### Crystals of two elements: c-axis Drude plasma energy, mean nearest-neighbour distance and basal-plane product of resistivity and mean free path

Logged here are 12 crystals of two elements with their c-axis Drude plasma energy, mean nearest-neighbour distance and basal-plane product of resistivity and mean free path, computed at the PBEsol level using the unnamed plane-wave code.

| crystal | c-axis Drude plasma energy (eV) | mean nearest-neighbour distance (Å) | basal-plane product of resistivity and mean free path (×10⁻¹⁶ Ω m²) |
|---|---|---|---|
| GaCu (P3m1) | 8.067 | 2.530 | 7.163 |
| Nb2B (CdI2 type) | 3.655 | 2.243 | 8.464 |
| AgO (P4_2/mmc) | 4.085 | 2.117 | 21.071 |
| Hf2C (CdI2 type) | 2.724 | 2.257 | 11.617 |
| TaNi3 (I4/mmm) | 3.833 | 2.536 | 12.273 |
| IrO2 (rutile) | 3.265 | 1.953 | 10.744 |
| BaAu2 (P6/mmm) | 3.257 | 2.987 | 19.136 |
| TiPd2 (I4/mmm) | 3.233 | 2.653 | 8.890 |
| Ti2Cu (I4/mmm) | 3.637 | 2.671 | 15.054 |
| Nb3C2 (P-3m1) | 2.960 | 2.161 | 9.286 |
| VAl2 (P6/mmm) | 3.792 | 2.553 | 12.069 |
| AgSb (P3m1) | 5.229 | 2.891 | 9.326 |

Of the crystals listed, BaAu2 has the largest mean nearest-neighbour distance, at 2.987 Å, whilst IrO2 has the smallest, at 1.953 Å. Basal-plane product of resistivity and mean free path and mean nearest-neighbour distance do not appear to be connected in any clear way across these crystals. With a basal-plane product of resistivity and mean free path of 9.286 ×10⁻¹⁶ Ω m², Nb3C2 is very near AgSb at 9.326 ×10⁻¹⁶ Ω m². The mean nearest-neighbour distance is another matter: 2.161 Å against 2.891 Å.